With SIESTA, the elastic constant C11 and volume per atom were computed at the LDA level for 16 crystals that contain scandium, which are collected in the following table.

| crystal | C11 (GPa) | volume per atom (Å³) |
|---|---|---|
| ScAlN2 (P4/mmm) | 517.5 | 9.7 |
| ScBN2 (P4/mmm) | 492.3 | 8.9 |
| ScGaN2 (P4/mmm) | 456.7 | 10.3 |
| Sc2GaN3 (P-3m1) | 447.6 | 10.4 |
| Sc2InN3 (P-3m1) | 425.2 | 11.4 |
| ScIr3 (Cu3Au type) | 387.8 | 14.4 |
| YSc2InN4 (P4/mmm) | 379.1 | 12.2 |
| Sc2CN (R-3m) | 325.0 | 11.5 |
| ScIn3N4 (Pm-3m) | 324.9 | 12.0 |
| ScRu (CsCl type) | 283.1 | 15.5 |
| ScInN2 (P3m1) | 232.5 | 14.5 |
| ScAl3 (Cu3Au type) | 193.1 | 16.4 |
| ScSn3As4 (Pm-3m) | 192.8 | 22.5 |
| ScSi3 (Cu3Au type) | 150.9 | 14.8 |
| MgScS2I (I-4m2) | 62.8 | 25.5 |
| MgScSe2I (I-4m2) | 60.7 | 28.0 |

In general, a larger volume per atom goes with a lower elastic constant C11 in this table, although the relation does not hold for every pair. An exception to this tendency is ScIr3: its volume per atom is larger than that of Sc2CN (14.4 Å³ against 11.5 Å³), yet its elastic constant C11 is higher (387.8 GPa against 325.0 GPa). Of all entries, ScAlN2 has the highest elastic constant C11, at 517.5 GPa, and MgScSe2I the lowest, at 60.7 GPa. For the series ScBN2 492.3 GPa, ScAlN2 517.5 GPa, ScGaN2 456.7 GPa, where only one element changes down its group, the elastic constant C11 is not found to vary monotonically.